Calculated ionisation energy and band gap are given for 7 films that contain oxygen. The calculations used MS2 and were run in VASP. Geometry relaxation had been carried out with PBE and was not repeated here.

```
crystal,crystal structure,film,ionisation energy (eV),band gap (eV)
BaO2(001),I4/mmm,3.5 Å,4.44,3.06
ScAlO3(001),Pnma,5.0 Å,6.11,3.47
NaTaO3(100),Cmcm,10.8 Å,7.18,3.61
HfSiO4(010),Cmmm,13.1 Å,7.38,1.81
CaMoO4(001),I4_1/a,8.7 Å,7.67,3.49
SiGeO4(010),P2_12_12,4.7 Å,7.98,4.11
SiO2(100),rutile,8.5 Å,8.95,5.05
```

In general, the band gap is larger where the ionisation energy is higher. The relation is a tendency, not a rule. A counterexample is HfSiO4(010) against ScAlO3(001): its ionisation energy is higher (7.38 eV against 6.11 eV), but its band gap of 1.81 eV is smaller than the 3.47 eV of ScAlO3(001). Of the crystals listed, SiO2(100) has the largest band gap, at 5.05 eV, and HfSiO4(010) the smallest, at 1.81 eV.